For 11 crystals of space group P6_3/mmc we have calculated the volume per atom and degree of spin polarisation near the Fermi level with PBE, using VASP 6.6.1, and the results are collected in the following table. The mean atomic mass in the table is not a result of the calculations. It follows directly from the formula.

| crystal | volume per atom (Å³) | degree of spin polarisation (%) | mean atomic mass (u) |
|---|---|---|---|
| Co2Pd | 12.8 | 79.68 | 74.8 |
| CsCuCl3 | 28.2 | 98.53 | 60.6 |
| Co3W | 11.6 | 20.03 | 90.2 |
| FeSi | 15.5 | 52.45 | 42.0 |
| GdMnPb | 23.9 | 52.87 | 139.8 |
| BaVS3 | 22.3 | 81.65 | 56.9 |
| MnGaPt | 15.1 | 32.62 | 106.6 |
| InFeO3 | 12.2 | 33.37 | 43.7 |
| ErS | 27.0 | 86.70 | 99.7 |
| TiZnSn | 18.3 | 32.76 | 77.3 |
| VHI | 23.7 | 100.00 | 59.6 |

The highest degree of spin polarisation near the Fermi level in the table belongs to VHI (100.00 %), the lowest to Co3W (20.03 %). A larger volume per atom mostly goes together with a higher degree of spin polarisation near the Fermi level in this table, although some crystals depart from this. Exceptions exist, and TiZnSn and Co2Pd provide one. Although TiZnSn has the larger volume per atom of the two, 18.3 Å³ against 12.8 Å³, its degree of spin polarisation near the Fermi level of 32.76 % is lower than that of Co2Pd, 79.68 %. A similar volume per atom does not mean a similar degree of spin polarisation near the Fermi level, as GdMnPb and VHI show. Their volume per atom is 23.9 Å³ and 23.7 Å³, their degree of spin polarisation near the Fermi level 52.87 % and 100.00 %.